**Computed densities across crystals with the zinc-blende structure**

For 10 crystals with the zinc-blende structure, the densities were calculated with mBEEF using VASP 6.6.1, and the table gives the results. Of the quantities shown, the mean atomic mass is the one set by the formula alone.

```
crystal  mean atomic mass (u)  density (g/cm³)
TaC                     96.48             11.7
TaGe                   126.79              8.8
TaSn                   149.83              8.2
PdGe                    89.53              6.9
CdTe                   120.00              5.6
GeSn                    95.67              5.5
GaAs                    72.32              5.4
ZnSe                    72.18              5.1
CdS                     72.23              4.6
BP                      20.89              3.0
```

Where the density is higher, the mean atomic mass is usually higher too. Compare TaC with TaSn: the density is 11.7 g/cm³ against 8.2 g/cm³, while the mean atomic mass is 96.48 u against 149.83 u, so TaC has the lower mean atomic mass despite the higher density. Heavier atoms would raise the density of TaSn, but they take up more room: 30.230 Å³ per atom for TaSn, 13.733 Å³ for TaC. As density is mean atomic mass over volume per atom, the volume wins and TaSn is less dense.